**Surface energy and mean nearest-neighbour distance across films with (010) faces**

This memo reports surface energy and mean nearest-neighbour distance for 6 films with (010) faces. All values come from CHGNet 0.3.0 calculations in the chgnet package.

\begin{tabular}{lrrrr}
\hline
crystal & crystal structure & film & surface energy (J/m²) & mean nearest-neighbour distance (Å) \\
\hline
Al3AsP2(010) & Imm2 & 5.9 Å & 0.575 & 2.3537 \\
MgV2O6(010) & C2/m & 3.5 Å & 0.242 & 1.7541 \\
RuWO5(010) & Amm2 & 7.8 Å & 0.430 & 1.8839 \\
AlGa4As4P(010) & Cm & 6.0 Å & 0.338 & 2.4073 \\
WMo(010) & Imma & 4.4 Å & 2.034 & 2.6443 \\
WMo2(010) & Fmmm & 6.7 Å & 2.071 & 2.6956 \\
\hline
\end{tabular}

At 2.6956 Å, the mean nearest-neighbour distance of WMo2(010) is the largest in the set. MgV2O6(010) has the smallest, 1.7541 Å. The mean nearest-neighbour distance and the surface energy mostly increase together across the table. AlGa4As4P(010) and Al3AsP2(010) go the other way. AlGa4As4P(010) has the larger mean nearest-neighbour distance, 2.4073 Å against 2.3537 Å, and still its surface energy is lower, 0.338 J/m² against 0.575 J/m².